**Comparing formation energy and band gap across crystals that contain lithium**

For 13 crystals that contain lithium, the formation energy and band gap were calculated with PBE. The calculations were done in Quantum ESPRESSO. The table shows the results. Unlike the other values, the mean atomic mass is not a result of the calculations. It is taken from the formula.

| crystal | structure | formation energy (eV/atom) | band gap (eV) | mean atomic mass (u) |
|---|---|---|---|---|
| NaLiCO3 | C2/m | -1.72 | 4.204 | 15.0 |
| KLiTi4O8 | F-43m | -2.68 | 0.000 | 26.1 |
| NaLiNbO2 | P3m1 | -1.67 | 0.000 | 31.0 |
| LiNbO2 | P3m1 | -2.14 | 0.000 | 33.0 |
| LiNbO2 | P-3m1 | -1.93 | 0.000 | 33.0 |
| LiInO2 | P4/mmm | -1.34 | 0.000 | 38.4 |
| Li5Sn2 | R-3m | -0.41 | 0.000 | 38.9 |
| Li2ZnSnS4 | I-4 | -0.91 | 2.105 | 40.8 |
| Li2IrReO6 | R-3 | -1.52 | 0.188 | 48.8 |
| LiOsO3 | R-3c | -1.35 | 0.000 | 49.0 |
| Li2InAg | F-43m | -0.30 | 0.000 | 59.1 |
| LiGa2Ru | Heusler | -0.33 | 0.000 | 61.9 |
| LiIn2Cu3 | P-3m1 | 0.07 | 0.000 | 71.2 |

- The formation energy ranges from -2.68 eV/atom for KLiTi4O8 to 0.07 eV/atom for LiIn2Cu3.
- The columns for mean atomic mass and formation energy show a trend. The formation energy mostly increases as the mean atomic mass increases.
- The trend does not hold for LiOsO3 and Li5Sn2. LiOsO3 has a mean atomic mass of 49.0 u, while Li5Sn2 has 38.9 u. However, LiOsO3 has a formation energy of -1.35 eV/atom, which is lower than the -0.41 eV/atom of Li5Sn2.
- The tendency also fails for LiNbO2 (P3m1) and NaLiCO3. LiNbO2 (P3m1) has a mean atomic mass of 33.0 u, while NaLiCO3 has 15.0 u. So LiNbO2 (P3m1) has the higher mean atomic mass. Its formation energy is lower, though, with -2.14 eV/atom against -1.72 eV/atom for NaLiCO3.